The table lists the net spin moment per atom and mean nearest-neighbour distance of 9 films with (001) faces, calculated with PBEsol in VASP.

| crystal | crystal structure | film | net moment per atom (μB) | mean nearest-neighbour distance (Å) |
|---|---|---|---|---|
| EuS(001) | rock salt | 11.4 Å | 3.5 | 2.82 |
| HoBi(001) | rock salt | 6.3 Å | 1.9 | 3.16 |
| Mn2Co4Pd3(001) | – | 12 Å, Mn at the surface | 1.8 | 2.51 |
| Fe2As(001) | P4/nmm | 17.3 Å | 1.1 | 2.38 |
| MnS2(001) | Pa-3 | 5.4 Å | 1.0 | 2.21 |
| MnFe3B4(001) | – | 8 Å, Mn at the surface | 0.9 | 1.92 |
| Ti2CrN3(001) | Immm | 17.5 Å | 0.3 | 2.03 |
| Sr2VO4(001) | I4/mmm | 6.3 Å | 0.1 | 2.12 |
| FeCo3Si4(001) | – | 9 Å, Fe at the surface | 0.1 | 2.29 |

A larger mean nearest-neighbour distance is, for the most part, accompanied by a larger net spin moment per atom. FeCo3Si4(001) and MnFe3B4(001) run against this tendency. The mean nearest-neighbour distance of FeCo3Si4(001) is larger (2.29 Å against 1.92 Å), yet its net spin moment per atom is smaller (0.1 μB against 0.9 μB).